The table lists band gap, electron affinity and ionisation energy for 8 films with (001) faces, all calculated with RPBE in GPAW 26.7.0. These calculations use geometries relaxed earlier with PBEsol.

```
crystal	crystal structure	film	band gap (eV)	electron affinity (eV)	ionisation energy (eV)
GaN(001)	–	8 Å, Ga at the surface	0.493	4.03	4.520
GeSnO4(001)	P2_1/c	9.8 Å	0.804	6.41	7.214
ScAlN2(001)	I4_1/amd	8.4 Å	1.390	2.24	3.633
Na2S(001)	Pnma	8.3 Å	1.914	1.77	3.680
Li2PtF6(001)	P4_2/mnm	18.3 Å	2.472	4.34	6.810
HfO2(001)	I4_1/amd	13.1 Å	3.664	2.07	5.734
ZrO2(001)	P4_2/mnm	9.7 Å	3.867	2.00	5.869
LiI(001)	rock salt	14.8 Å	4.534	1.27	5.803
```

Of all entries, LiI(001) shows the largest band gap (4.534 eV) and GaN(001) the smallest (0.493 eV). In crystals whose electron affinity is larger, the band gap is mostly smaller. The trend fails for Li2PtF6(001) and ScAlN2(001). Although the electron affinity of Li2PtF6(001) is larger (4.34 eV, against 2.24 eV), its band gap is larger, at 2.472 eV against 1.390 eV.